## A table of distance to the site's neighbours, maximum gap near the Fermi level and change in volume per atom for point defects in crystals that contain selenium

We calculated the distance to the site's neighbours, maximum gap near the Fermi level and change in volume per atom of 9 point defects in crystals that contain selenium with PBEsol, using VASP 6.6.1, and list them in the table.

| crystal | crystal structure | defect | mean distance to neighbours (Å) | max. gap near the Fermi level (eV) | change in volume (%) |
|---|---|---|---|---|---|
| Cd2TeSe | R3m | 25% P | 2.5002 | 0.2 | -4.5 |
| Zn2TeSe | P-4m2 | 25% Sb | 2.5712 | 0.4 | -0.4 |
| Mg3Zn3Se4S2 | P-4m2 | 16.7% Fe | 2.3665 | 0.5 | -0.3 |
| MgCd3Se2S2 | Cmm2 | Al-doped, cell of 32 atoms | 2.3663 | 1.1 | 0.2 |
| MgPb2SeS2 | P-3m1 | 25% As, +3% biaxial strain in the (0001) plane | 2.8664 | 0.3 | 1.0 |
| Zn2SeS | P-4m2 | Cl-doped, +2% biaxial strain in the (001) plane, cell of 32 atoms | 2.5817 | 1.4 | 1.2 |
| Cu2ZnSnSe4 | I-4 | Cd-doped, +2.4% biaxial strain in the (001) plane, cell of 32 atoms | 2.6284 | 0.2 | 2.1 |
| Ca4Te3Se | Pm-3m | 25% Bi | 3.1300 | 0.4 | 2.6 |
| CdHgSeS | R3m | Bi-doped, cell of 28 atoms | 2.7913 | 0.2 | 2.8 |

- The change in volume per atom ranges from -4.5 % for Cd2TeSe with 25% P up to 2.8 % for Bi-doped CdHgSeS.
- Crystals with a larger distance to the site's neighbours tend to have a larger change in volume per atom as well.
- One exception is Cd2TeSe with 25% P, which has a larger distance to the site's neighbours than Al-doped MgCd3Se2S2 (2.5002 Å against 2.3663 Å) but a smaller change in volume per atom (-4.5 % against 0.2 %).